Log entry, crystals of three elements: minimum direct gaps

For this entry we calculated the minimum direct gaps of 20 crystals of three elements, using LDA as implemented in SIESTA. Before these calculations, all structures had been relaxed with r2SCAN. Unlike the other columns, the mean atomic mass is simply worked out from the formula.

```
crystal,mean atomic mass (u),minimum direct gap (eV)
Pb2TeSe (P4mm),155.24,0.5
IrSnSe (P2_1/c),129.97,0.8
Rb2PtI6 (Fm-3m),125.27,0.2
PbClF (P6_3/mmc),87.22,3.3
Cd5Se2S3 (I-4m2),81.62,0.7
Ga6As5P (P3m1),68.66,0.5
LiTaO2 (P6_3/mmc),54.97,1.9
W3MoO12 (I4mm),52.47,0.2
Rb3LiO2 (Pn-3m),49.22,1.0
Ga7BP8 (Pm),46.67,1.0
ScGa5N6 (P-4m2),39.80,2.0
Zr3TiO8 (Pmmm),37.46,1.7
Ge2PN3 (P2_1),36.38,1.3
Mg3ZnS4 (C2/m),33.32,1.8
Mg2SnF6 (P-62m),31.26,4.1
Mg4Zn3O7 (R-3m),28.95,2.1
Mg2AsN3 (Cmc2_1),27.59,2.9
GaHO2 (Pmn2_1),25.68,3.3
ScAlN2 (R-3m),24.99,1.4
Mg2PN3 (Cmc2_1),20.27,4.4
```

For the 5 entries that contain magnesium, the mean minimum direct gap comes to 3.1 eV. For all other entries it is 1.3 eV. If you sort by minimum direct gap, you will see the mean atomic mass fall as the minimum direct gap rises for most of the crystals, though not for every one. Take PbClF (minimum direct gap 3.3 eV, mean atomic mass 87.22 u) and Ge2PN3 (minimum direct gap 1.3 eV, mean atomic mass 36.38 u). The first has the larger minimum direct gap, but its mean atomic mass is higher, which goes against the trend.